For 9 crystals that contain gallium, band gap and volume per atom were calculated with r2SCAN, using the unnamed plane-wave code. The results are tabulated below.

| crystal | structure | band gap (eV) | volume per atom (Å³) |
|---|---|---|---|
| Mn2GaAgTe4 | I-42m | 0.35 | 31.323 |
| Ga3Sb2N | I-4m2 | 0.00 | 21.942 |
| Ga2InN3 | C222 | 1.08 | 12.673 |
| GaPt | P2_13 | 0.00 | 14.886 |
| LaGa3Pd2 | P6/mmm | 0.00 | 18.329 |
| Zr2GaC | P6_3/mmc | 0.00 | 17.007 |
| GaIn3Se4 | Cmmm | 0.00 | 24.439 |
| GaInSbAs | R3m | 0.00 | 28.928 |
| ThGa12 | Fm-3m | 0.00 | 22.001 |

Of all entries, Mn2GaAgTe4 shows the largest volume per atom (31.323 Å³) and Ga2InN3 the smallest (12.673 Å³). No clear link between band gap and volume per atom appears in these data.